**Electron affinity, band gap and ionisation energy for films with (11-20) faces**

For 12 films with (11-20) faces, the electron affinity, band gap and ionisation energy were calculated in GPAW with LDA. The results are tabulated here. All structures had been relaxed with PBE prior to the calculations.

| crystal | crystal structure | film | electron affinity (eV) | band gap (eV) | ionisation energy (eV) |
|---|---|---|---|---|---|
| CaGa2Sb2(11-20) | R-3m | 4.4 Å | 3.6 | 0.799 | 4.4 |
| GaInSb2(11-20) | R3m | 9.1 Å | 4.1 | 0.604 | 4.7 |
| InSb(11-20) | wurtzite | 4.7 Å | 3.7 | 1.393 | 5.1 |
| AlGaAsN(11-20) | P3m1 | 5.3 Å | 4.4 | 0.750 | 5.2 |
| AgInTe2(11-20) | R3m | 7.0 Å | 4.7 | 0.459 | 5.2 |
| GaInAsP(11-20) | R3m | 6.2 Å | 4.8 | 0.535 | 5.3 |
| AlIn2AsP2(11-20) | P3m1 | 8.3 Å | 4.2 | 1.274 | 5.5 |
| Ca2Zn2SeS3(11-20) | P3m1 | 4.2 Å | 3.2 | 2.609 | 5.8 |
| MgZnO2(11-20) | R3m | 8.2 Å | 4.1 | 1.822 | 6.0 |
| Cd2HgSeS2(11-20) | P3m1 | 4.3 Å | 4.4 | 1.607 | 6.0 |
| KNaCl2(11-20) | R-3m | 8.5 Å | 2.1 | 4.174 | 6.3 |
| ZnBeO2(11-20) | P3m1 | 4.5 Å | 4.0 | 2.573 | 6.6 |

Of all entries, GaInAsP(11-20) shows the largest electron affinity (4.8 eV) and KNaCl2(11-20) the smallest electron affinity (2.1 eV). Where the electron affinity is larger, the band gap is usually smaller. MgZnO2(11-20) runs against this: its electron affinity is larger than that of CaGa2Sb2(11-20) (4.1 eV against 3.6 eV), yet its band gap is larger (1.822 eV against 0.799 eV). Cd2HgSeS2(11-20) compared with GaInSb2(11-20) is an exception too. Although the electron affinity of Cd2HgSeS2(11-20) is larger (4.4 eV against 4.1 eV), its band gap is larger: 1.607 eV against 0.604 eV. Mean electron affinity: 4.5 eV for the 3 crystals that contain arsenic, 3.8 eV for the rest.